Crystals of two elements: volume per atom, longitudinal speed of sound, elastic constant C11 and Young's modulus

The table lists the volume per atom, longitudinal speed of sound, elastic constant C11 and Young's modulus of 17 crystals of two elements, all calculated with PET-OMat-S in UPET.

| crystal | volume per atom (Å³) | longitudinal speed of sound (km/s) | C11 (GPa) | Young's modulus (GPa) |
|---|---|---|---|---|
| RhW (P4/mmm) | 14.95 | 5.49 | 575.2 | 373 |
| WB (I4_1/amd) | 10.50 | 6.06 | 531.2 | 442 |
| NiRu3 (P-6m2) | 13.17 | 6.25 | 466.8 | 351 |
| CoNi2 (CdI2 type) | 10.78 | 5.99 | 357.1 | 252 |
| Ta2Pt (I4/mcm) | 17.74 | 4.53 | 355.2 | 253 |
| TiFe (CsCl type) | 12.88 | 6.79 | 347.1 | 240 |
| CrPt4 (I4/m) | 15.05 | 4.15 | 301.9 | 214 |
| Co2Cu (I4/mmm) | 11.18 | 5.50 | 289.5 | 195 |
| Ta2Cu (P4/mmm) | 18.05 | 4.05 | 209.9 | 104 |
| Ga2Co (P4/mmm) | 14.65 | 4.93 | 175.7 | 137 |
| SrSi2 (CdI2 type) | 23.59 | 5.57 | 115.9 | 93 |
| AlAs (Pa-3) | 21.64 | 5.38 | 113.0 | 93 |
| Al7Pt (R-3m) | 16.19 | 4.80 | 103.9 | 60 |
| Cd2Pt (antifluorite) | 22.52 | 3.07 | 95.4 | 32 |
| CaHg (CsCl type) | 27.47 | 2.84 | 51.7 | 47 |
| Li3In (Fm-3m) | 18.25 | 3.75 | 33.0 | 36 |
| CaTl (CsCl type) | 29.78 | 2.49 | 30.7 | 28 |

CaTl has the largest volume per atom in the table, 29.78 Å³, and WB has the smallest volume per atom, 10.50 Å³. Crystals with a higher Young's modulus mostly have a smaller volume per atom.

Compare RhW and Co2Cu. The Young's modulus of RhW is higher, 373 GPa against 195 GPa, but its volume per atom is larger: 14.95 Å³ against 11.18 Å³. On average, the volume per atom is 12.20 Å³ for the 3 crystals that contain cobalt and 18.70 Å³ for the others.